The values of density and mean nearest-neighbour distance shown here for 12 crystals that contain platinum were obtained from calculations with PBEsol, run in VASP 6.6.1. The mean atomic mass depends only on the formula of a crystal and is therefore not part of the calculated results.

<table>
<tr><th>crystal</th><th>structure</th><th>mean atomic mass (u)</th><th>density (g/cm³)</th><th>mean nearest-neighbour distance (Å)</th></tr>
<tr><td>Pt6Si2Ge</td><td>P31m</td><td>144</td><td>16.303</td><td>2.4311</td></tr>
<tr><td>Ni2PdPt</td><td>P2/m</td><td>105</td><td>13.542</td><td>2.5936</td></tr>
<tr><td>Pt4Pb7Sb</td><td>R3</td><td>196</td><td>13.010</td><td>2.7208</td></tr>
<tr><td>PtRh</td><td>P4/nmm</td><td>149</td><td>17.350</td><td>2.6729</td></tr>
<tr><td>PdPtTeO</td><td>Pmm2</td><td>111</td><td>9.970</td><td>2.2463</td></tr>
<tr><td>Pt6SiGe3</td><td>C2/m</td><td>142</td><td>15.033</td><td>2.5477</td></tr>
<tr><td>ZnAlPt6</td><td>P4/mmm</td><td>158</td><td>18.041</td><td>2.7293</td></tr>
<tr><td>PtGeF6</td><td>R-3m</td><td>48</td><td>4.789</td><td>1.9951</td></tr>
<tr><td>SrPt2As2</td><td>P4/nmm</td><td>126</td><td>10.640</td><td>2.6746</td></tr>
<tr><td>MnFeNiPt</td><td>P4mm</td><td>91</td><td>12.048</td><td>2.5278</td></tr>
<tr><td>Ba4PtO6</td><td>R-3c</td><td>76</td><td>7.316</td><td>2.3077</td></tr>
<tr><td>Sr2TiPtO6</td><td>I4/m</td><td>51</td><td>7.131</td><td>2.0762</td></tr>
</table>

Crystals with a larger mean nearest-neighbour distance tend to have a higher mean atomic mass as well, though not in every case. The comparison of Ni2PdPt with Pt6Si2Ge runs against the tendency: the mean nearest-neighbour distance of Ni2PdPt is larger (2.5936 Å against 2.4311 Å), whereas its mean atomic mass is lower (105 u against 144 u). The largest mean nearest-neighbour distance in the table belongs to ZnAlPt6 (2.7293 Å), the smallest to PtGeF6 (1.9951 Å).